### Table of films that contain hydrogen with work function and density of states near the Fermi level

The table lists the work function and density of states near the Fermi level of 6 films that contain hydrogen. All values were calculated with r2SCAN in VASP.

```
crystal         crystal structure    film  work function (eV)  DOS within 0.2 eV of the Fermi level (states/eV per atom)
NiH(110)                rock salt   3.9 Å                 4.4                                                        0.9
ScH2(110)                fluorite  10.0 Å                 2.1                                                        0.2
ZrH(101)                 P4_2/mmc   8.1 Å                 3.9                                                        0.8
AcH2(111)                fluorite  16.9 Å                 2.2                                                        0.2
TiH2(110)                fluorite  10.8 Å                 3.1                                                        0.5
ThPd2H2(11-20)             P6/mmm   9.2 Å                 3.8                                                        0.4
```

NiH(110) has the largest work function, with 4.4 eV. ScH2(110) has the smallest, with 2.1 eV. As a rule, a higher density of states near the Fermi level goes with a larger work function in this table. Not every pair follows the trend. For TiH2(110), the density of states near the Fermi level is 0.5 states/eV per atom and the work function is 3.1 eV. For ThPd2H2(11-20), they are 0.4 states/eV per atom and 3.8 eV. So TiH2(110) has the higher density of states near the Fermi level but the smaller work function.